For 12 crystals of three elements, the table lists Poisson's ratio, volume per atom, longitudinal speed of sound and density as calculated at the PET-OMat-S level in UPET.

| crystal | structure | Poisson's ratio | volume per atom (Å³) | longitudinal speed of sound (km/s) | density (g/cm³) |
|---|---|---|---|---|---|
| Si7Ge3C2 | Cm | 0.23 | 17.276 | 7.226 | 3.5 |
| VMoC | P3m1 | 0.29 | 11.770 | 7.214 | 7.5 |
| Mn4Al5Ni | P4/mmm | 0.26 | 13.006 | 6.965 | 5.3 |
| Zr2HfN3 | P-3m1 | 0.27 | 11.980 | 6.685 | 9.3 |
| IrRu3Si4 | Pm | 0.29 | 13.732 | 6.296 | 9.2 |
| Fe3Ni5Pt2 | C2/m | 0.31 | 11.668 | 5.794 | 12.1 |
| Al2CoAg | Heusler | 0.36 | 13.963 | 5.267 | 6.6 |
| Ta4CN | P2_1/m | 0.31 | 13.727 | 5.069 | 15.1 |
| Zn6Se5S | P3m1 | 0.29 | 23.061 | 4.356 | 4.9 |
| Ta4FeS8 | F-43m | 0.37 | 19.380 | 4.071 | 6.8 |
| HgIr3N | Pm-3m | 0.41 | 14.467 | 3.998 | 18.2 |
| AgAuPt | C2/c | 0.39 | 16.976 | 3.429 | 16.3 |

Of all entries, HgIr3N shows the highest Poisson's ratio (0.41) and Si7Ge3C2 the lowest (0.23). On the whole, the longitudinal speed of sound falls as the Poisson's ratio rises, though not for every pair. Fe3Ni5Pt2 goes against this. Its Poisson's ratio is higher than that of Zn6Se5S (0.31 against 0.29), yet its longitudinal speed of sound is higher (5.794 km/s against 4.356 km/s). Another case I noted: the Poisson's ratio of VMoC is higher than that of Zr2HfN3 (0.29 and 0.27), while its longitudinal speed of sound, at 7.214 km/s, is higher than the 6.685 km/s I obtained for Zr2HfN3. Mean Poisson's ratio: 0.28 for the 3 crystals that contain carbon, 0.33 for the rest.